The table below lists the density of states near the Fermi level, Fermi velocity and density of 14 crystals of four elements, as calculated with r2SCAN in the unnamed plane-wave code. The mean atomic mass is not a result of the calculations but follows directly from the chemical formula.

| crystal | structure | DOS within 0.2 eV of the Fermi level (states/eV per atom) | mean atomic mass (u) | mean Fermi velocity (×10⁵ m/s) | density (g/cm³) |
|---|---|---|---|---|---|
| ZrNbCN | Pmm2 | 0.7 | 53 | 3.15 | 7.233 |
| AlInAsN | Pmm2 | 0.2 | 58 | 6.64 | 5.251 |
| VGeSnC | Pmm2 | 0.7 | 64 | 3.71 | 5.687 |
| NbAlCoRh | P4mm | 0.6 | 70 | 4.66 | 8.649 |
| NbAlCuRh | P4mm | 0.6 | 72 | 4.21 | 8.398 |
| HfMoCN | P3m1 | 0.4 | 75 | 3.57 | 11.180 |
| TaMoCO | P3m1 | 0.5 | 76 | 3.84 | 11.613 |
| ZrTaSiC | R3m | 0.6 | 78 | 4.03 | 8.632 |
| AlGaBiN | Pmm2 | 0.3 | 80 | 7.80 | 6.807 |
| LiScAuSn | F-43m | 0.5 | 92 | 4.46 | 8.254 |
| TaAlCoRh | P4mm | 0.6 | 92 | 4.55 | 11.364 |
| TaGeSnC | Pmm2 | 0.5 | 96 | 4.82 | 8.174 |
| GaInTeSe | P4/mmm | 0.3 | 98 | 9.47 | 6.291 |
| CuAuSnBi | P3m1 | 0.4 | 147 | 8.42 | 10.993 |

The highest Fermi velocity in the table is found for GaInTeSe, at 9.47 ×10⁵ m/s, and the lowest Fermi velocity for ZrNbCN, at 3.15 ×10⁵ m/s. The density of states near the Fermi level and the Fermi velocity are seen to move in opposite directions in most cases, so that crystals with a higher density of states near the Fermi level tend to show a lower Fermi velocity. If NbAlCoRh is compared with HfMoCN, the tendency is seen to be reversed. The density of states near the Fermi level of NbAlCoRh (0.6 states/eV per atom) is higher than that of HfMoCN (0.4 states/eV per atom), whereas its Fermi velocity (4.66 ×10⁵ m/s) is higher than that of HfMoCN (3.57 ×10⁵ m/s). A mean Fermi velocity of 3.85 ×10⁵ m/s is obtained for the 6 crystals that contain carbon, and one of 6.28 ×10⁵ m/s for the rest.